Calculated electron affinity, ionisation energy and minimum direct gap for 12 films with (11-20) faces. Method: PBEsol. Code: VASP 6.6.1. Geometry came from an earlier relaxation with PBE, not with the method used here.

| crystal | crystal structure | film | electron affinity (eV) | ionisation energy (eV) | minimum direct gap (eV) |
|---|---|---|---|---|---|
| MgZnSe2(11-20) | R3m | 16.6 Å | 4.1 | 5.94 | 1.84 |
| InP(11-20) | wurtzite | 8.4 Å | 4.0 | 5.40 | 1.41 |
| Cd2TeSe(11-20) | P3m1 | 4.5 Å | 3.6 | 5.76 | 2.15 |
| LiNbO3(11-20) | R3c | 10.4 Å | 3.6 | 6.71 | 3.11 |
| CdZnS2(11-20) | R3m | 8.0 Å | 4.2 | 6.07 | 1.90 |
| LaYO3(11-20) | P3m1 | 7.6 Å | 1.3 | 4.25 | 3.16 |
| Ga2AsP(11-20) | P3m1 | 5.9 Å | 4.6 | 5.48 | 1.35 |
| LaLuO3(11-20) | P3m1 | 5.6 Å | 1.5 | 3.99 | 2.70 |
| CuAgCl2(11-20) | P3m1 | 7.9 Å | 4.2 | 5.51 | 1.30 |
| MgCdTe2(11-20) | P3m1 | 9.3 Å | 3.8 | 5.70 | 1.94 |
| Al2PN(11-20) | R3m | 5.2 Å | 4.4 | 5.24 | 0.80 |
| ZnCdSeS(11-20) | P3m1 | 8.2 Å | 4.1 | 5.91 | 1.77 |

Where the minimum direct gap is larger, the electron affinity is mostly smaller. One case that does not fit: CdZnS2(11-20) against InP(11-20). The minimum direct gap of CdZnS2(11-20) is larger (1.90 eV against 1.41 eV). Its electron affinity is larger (4.2 eV against 4.0 eV).